Tin-doped crystals, computed distance to the site's neighbours and change in volume per atom

This table holds calculated distance to the site's neighbours and change in volume per atom for 12 tin-doped crystals. The calculations used r2SCAN as implemented in VASP 6.6.1.

| crystal | crystal structure | defect | mean distance to neighbours (Å) | change in volume (%) |
|---|---|---|---|---|
| ScAl2BiO6 | R3 | Sn-doped, cell of 40 atoms | 2.269 | -0.52 |
| Cr2AlC | P6_3/mmc | Sn-doped, cell of 32 atoms | 2.772 | 1.70 |
| AlInSbAs | Pm | Sn-doped, cell of 32 atoms | 2.792 | 2.16 |
| NiPdGe | P4/nmm | Sn-doped, cell of 24 atoms | 2.616 | 2.29 |
| Ga3In2As4P | R3m | Sn-doped, cell of 30 atoms | 2.663 | 2.59 |
| GaIn2Sb3 | Pm | Sn-doped, cell of 24 atoms | 2.747 | -0.27 |
| AlGaSbAs | Pmm2 | Sn-doped, cell of 32 atoms | 2.748 | 2.02 |
| MgB4 | Pnma | Sn-doped, cell of 40 atoms | 2.304 | 6.49 |
| AlGa4As5 | R3m | Sn-doped, cell of 30 atoms | 2.643 | 2.70 |
| YAl2 | cubic Laves | Sn-doped, cell of 24 atoms | 2.881 | 1.35 |
| ZrC | P6_3mc | Sn-doped, cell of 36 atoms | 2.219 | 0.07 |
| TiSb2 | I4/mcm | Sn-doped, cell of 24 atoms | 2.949 | -0.06 |

Sn-doped ZrC sits at the bottom in distance to the site's neighbours with 2.219 Å. Sn-doped TiSb2 sits at the top with 2.949 Å. Sorting by the distance to the site's neighbours gives no recognizable order in the change in volume per atom. The mean distance to the site's neighbours is 2.809 Å among the 4 crystals that contain antimony and 2.546 Å among the others.